### Minimum direct gap and ionisation energy, films that contain phosphorus

For 8 films that contain phosphorus, minimum direct gap and ionisation energy as calculated with PBE using SIESTA. Structures were relaxed beforehand with PBEsol.

\begin{tabular}{lrrrr}
\hline
crystal & crystal structure & film & minimum direct gap (eV) & ionisation energy (eV) \\
\hline
Al2Ga3AsP4(010) & Cm & 5.8 Å & 0.693 & 5.3 \\
Al2GaAsP2(11-20) & P3m1 & 5.9 Å & 0.452 & 5.3 \\
AlGa3AsP3(11-20) & R3m & 7.8 Å & 1.572 & 5.3 \\
In2AsP(11-20) & P3m1 & 6.3 Å & 1.520 & 5.3 \\
Al3In2As3P2(11-20) & R3m & 8.1 Å & 1.555 & 5.2 \\
Ga2SbP(11-20) & P3m1 & 4.1 Å & 1.593 & 5.2 \\
Ga4InAs2P3(11-20) & R3m & 6.0 Å & 0.610 & 5.1 \\
B2PN(11-20) & R3m & 8.7 Å & 0.948 & 4.7 \\
\hline
\end{tabular}

In this table, ionisation energy does not follow minimum direct gap in any clear way. The largest minimum direct gap belongs to Ga2SbP(11-20) at 1.593 eV, the smallest minimum direct gap to Al2GaAsP2(11-20) at 0.452 eV.